# Electron affinity, ionisation energy and minimum direct gap of sheets that contain bromine from calculation

Calculations with rev-vdW-DF2 in VASP supplied the electron affinity, ionisation energy and minimum direct gap shown here for 10 sheets that contain bromine.

| crystal | form | electron affinity (eV) | ionisation energy (eV) | minimum direct gap (eV) |
|---|---|---|---|---|
| AuBr | single layer | 3.7 | 5.54 | 1.8 |
| CdPbBr4 | 2 layers | 4.3 | 6.93 | 3.0 |
| CdBr2 | parallel, Br over Br | 4.4 | 7.35 | 2.9 |
| BiBr3 | single layer | 4.4 | 7.34 | 3.1 |
| PbBr2 | parallel, Br over Br | 4.5 | 7.09 | 2.8 |
| Ge2PBr | 2 layers | 4.5 | 5.67 | 1.2 |
| Ge2BrN | 2 layers | 4.6 | 5.52 | 1.1 |
| GePbPBr | single layer | 4.6 | 5.39 | 1.0 |
| MoBr2O2 | single layer | 5.9 | 7.00 | 1.2 |
| WBr2O2 | single layer | 6.3 | 6.93 | 0.8 |

Across the table, electron affinity mostly falls as minimum direct gap increases, so a larger minimum direct gap tends to mean a smaller electron affinity. Consider BiBr3 and AuBr. Although the minimum direct gap of BiBr3 is larger (3.1 eV against 1.8 eV), its electron affinity is larger: 4.4 eV against 3.7 eV. Splitting the table, the 3 crystals that contain germanium average 1.1 eV in minimum direct gap, while the others average 2.2 eV.